### Calculated bulk modulus and mean nearest-neighbour distance for crystals of space group P6_3/mmc

Using the unnamed code and PBE, the bulk modulus and mean nearest-neighbour distance were calculated for 9 crystals of space group P6_3/mmc, as listed in the table below. The column for the mean atomic mass is taken from the formula rather than from the calculations.

| crystal | mean atomic mass (u) | bulk modulus (GPa) | mean nearest-neighbour distance (Å) |
|---|---|---|---|
| TaGe | 126.8 | 114.47 | 2.559 |
| MgAlAu2 | 111.3 | 99.52 | 2.723 |
| Ge | 72.6 | 59.01 | 2.490 |
| CsNiCl3 | 59.6 | 14.75 | 2.673 |
| MgZn3 | 55.1 | 59.73 | 2.800 |
| Mg3Sn | 47.9 | 40.52 | 3.158 |
| GaN | 41.9 | 137.41 | 1.920 |
| ScZn4InO7 | 41.0 | 134.34 | 2.008 |
| Na2S | 26.0 | 27.96 | 2.848 |

The mean nearest-neighbour distance ranges from 1.920 Å for GaN up to 3.158 Å for Mg3Sn. The mean nearest-neighbour distance mostly falls as the bulk modulus rises. MgAlAu2 does not fit this tendency. Its bulk modulus is higher than that of Ge (99.52 GPa against 59.01 GPa), yet its mean nearest-neighbour distance is larger (2.723 Å against 2.490 Å).